A survey of minimum direct gap, electron affinity and ionisation energy in films with (001) faces

The table below lists the calculated minimum direct gap, electron affinity and ionisation energy of 11 films with (001) faces. All values were obtained with SCAN in VASP 6.6.1. The atomic positions and cell shapes come from a prior relaxation at the r2SCAN level.

```
crystal      crystal structure    film  minimum direct gap (eV)  electron affinity (eV)  ionisation energy (eV)
BaO(001)             rock salt  11.0 Å                      2.6                     0.7                     3.2
GeO2(001)             P4_12_12   7.2 Å                      2.7                     5.6                     8.3
CaC2(001)               I4/mmm  15.8 Å                      1.9                     4.5                     6.4
MgC2(001)               I4/mmm  14.1 Å                      2.7                     4.6                     7.1
TiO2(001)                 Pnma  18.1 Å                      3.1                     3.9                     6.9
MgSe(001)            rock salt   5.4 Å                      3.2                     2.8                     5.8
NaIO4(001)              I4_1/a   5.9 Å                      2.9                     5.7                     8.7
ZrTiO4(001)               P2_1  10.2 Å                      3.0                     1.3                     4.2
Cs3HF2(001)               Immm  19.2 Å                      3.3                     0.3                     3.0
TaAlO4(001)               P2/c   9.8 Å                      3.4                     3.7                     7.1
PbO2(001)               rutile   3.4 Å                      1.5                     6.8                     8.2
```

The electron affinity ranges from 0.3 eV for Cs3HF2(001) to 6.8 eV for PbO2(001). A larger electron affinity usually goes along with a higher ionisation energy, although the pattern is not strict. The trend fails for CaC2(001) against TaAlO4(001): CaC2(001) leads in electron affinity (4.5 eV against 3.7 eV), but its ionisation energy is lower (6.4 eV against 7.1 eV).